Table of transverse speed of sound and shear modulus for crystals that contain silver

The transverse speed of sound and shear modulus in this table were calculated for 16 crystals that contain silver with LDA. The calculations were run in SIESTA. The mean atomic mass is taken from the formula of each crystal, not from the calculations.

```
crystal                    mean atomic mass (u)  transverse speed of sound (km/s)  shear modulus (GPa)
TaAgO3 (cubic perovskite)                 67.36                             3.289               101.29
SrAgO2 (P4/mmm)                           56.87                             3.067                62.83
ZrAg (P4/nmm)                             99.55                             2.578                58.31
Nb3Ag (Fm-3m)                             96.65                             2.047                39.36
Ag3Au2 (R-3m)                            143.51                             1.540                34.49
AgH (wurtzite)                            54.44                             1.803                28.11
ZnAlCdAgS4 (I-4)                          55.11                             2.281                22.85
AgGaS2 (I-42d)                            60.43                             2.051                20.46
LiAl2AgSe4 (I-4)                          60.58                             1.997                17.43
CdCuAgGeTe4 (I-4)                        108.36                             1.655                16.84
AlAgHg2Te4 (I-42m)                       130.80                             1.516                15.82
AlCd2AgSe4 (I-42m)                        84.44                             1.694                15.73
AlCdAgHgTe4 (I-4)                        119.78                             1.571                15.62
AgInTe2 (I-42d)                          119.47                             1.561                15.06
InAgTeSe (I2_12_12_1)                    107.32                             1.504                13.74
InAgO (P4/mmm)                            79.56                             0.973                 7.64
```

Taken as a whole, the table shows a tendency for the shear modulus to be higher in crystals whose transverse speed of sound is higher. Not every pair follows the pattern. For LiAl2AgSe4 and Ag3Au2, the transverse speeds of sound are 1.997 km/s and 1.540 km/s, so LiAl2AgSe4 has the higher transverse speed of sound, yet the shear moduli are 17.43 GPa and 34.49 GPa, and the shear modulus of LiAl2AgSe4 is the lower one. These results do not establish that every crystal listed can be made. Some of them are known only from calculations.